Calculated effective electron mass, density and band gap are given for 17 crystals that contain sulfur. The calculations used LDA and were run in CP2K.

| crystal | electron mass (mₑ) | density (g/cm³) | band gap (eV) |
|---|---|---|---|
| MgMnSeS (Pmm2) | 1.339 | 3.43 | 0.74 |
| Zr2SN2 (P6_3/mmc) | 0.417 | 5.79 | 0.49 |
| Sn3SeS5 (P3m1) | 0.311 | 5.01 | 0.75 |
| K3Na5S4 (P-43m) | 0.303 | 1.95 | 2.37 |
| Mg3Se2S (P-3m1) | 0.286 | 3.80 | 1.62 |
| MgS (P6_3mc) | 0.235 | 2.09 | 3.08 |
| Mg4TeS3 (Amm2) | 0.221 | 2.68 | 1.44 |
| Mg5HgS6 (P3m1) | 0.194 | 3.12 | 1.23 |
| MgAl2Se2S2 (R-3m) | 0.194 | 3.26 | 2.13 |
| Mg4Te2SeS (P-42m) | 0.187 | 3.40 | 1.72 |
| ZnS (wurtzite) | 0.167 | 4.32 | 2.12 |
| GaInS2 (P-6m2) | 0.145 | 4.52 | 0.94 |
| MgCdSeS (Cm) | 0.136 | 4.11 | 1.35 |
| Zn4TeSeS2 (Cm) | 0.124 | 5.14 | 0.85 |
| Zn3Cd3SeS5 (Cm) | 0.117 | 4.88 | 1.12 |
| GaAgSeS (I2_12_12_1) | 0.075 | 5.44 | 0.51 |
| GaAgTeS (I2_12_12_1) | 0.072 | 5.73 | 0.45 |

A larger band gap mostly goes with a lower density in this set. A counterexample is ZnS against Mg5HgS6: its band gap is larger (2.12 eV against 1.23 eV), but its density of 4.32 g/cm³ is higher than the 3.12 g/cm³ of Mg5HgS6.

Measured volumes are usually slightly larger than those from LDA. The calculated densities are therefore slightly high.